### Point defects in crystals that contain platinum compared by density of states near the Fermi level and distance to the site's neighbours

The table lists density of states near the Fermi level and distance to the site's neighbours for 9 point defects in crystals that contain platinum, calculated with PBEsol in the unnamed plane-wave code.

| crystal | crystal structure | defect | DOS within 0.4 eV of the Fermi level (states/eV per atom) | mean distance to neighbours (Å) |
|---|---|---|---|---|
| CoPtO2 | R-3m | Zn-doped, cell of 28 atoms | 0.60 | 1.995 |
| BaPtSi3 | I4mm | Co-doped, cell of 25 atoms | 0.33 | 2.305 |
| Cu3Pt | Cu3Au type | Ni-doped, cell of 32 atoms | 0.56 | 2.537 |
| AlPt | P2_13 | Ir-doped, cell of 32 atoms | 0.29 | 2.579 |
| FeNi4Pd2Pt | P4mm | Ir-doped, cell of 32 atoms | 1.23 | 2.602 |
| MnPt3 | Cu3Au type | Sn-doped, cell of 32 atoms | 0.67 | 2.776 |
| Pt2Si | P31m | Au-doped, cell of 27 atoms | 0.14 | 2.813 |
| V3Pt | Pm-3n | 16.7% Hf | 1.14 | 2.839 |
| TiPtTeSe3 | – | I-doped, sheet, cell of 36 atoms | 0.22 | 3.026 |

The largest distance to the site's neighbours belongs to I-doped TiPtTeSe3, at 3.026 Å, and the smallest distance to the site's neighbours to Zn-doped CoPtO2, at 1.995 Å. The table shows no clear relation between distance to the site's neighbours and density of states near the Fermi level. With almost equal distances to the site's neighbours, 2.776 Å for Sn-doped MnPt3 and 2.813 Å for Au-doped Pt2Si, the two crystals still differ clearly in density of states near the Fermi level: 0.67 states/eV per atom against 0.14 states/eV per atom.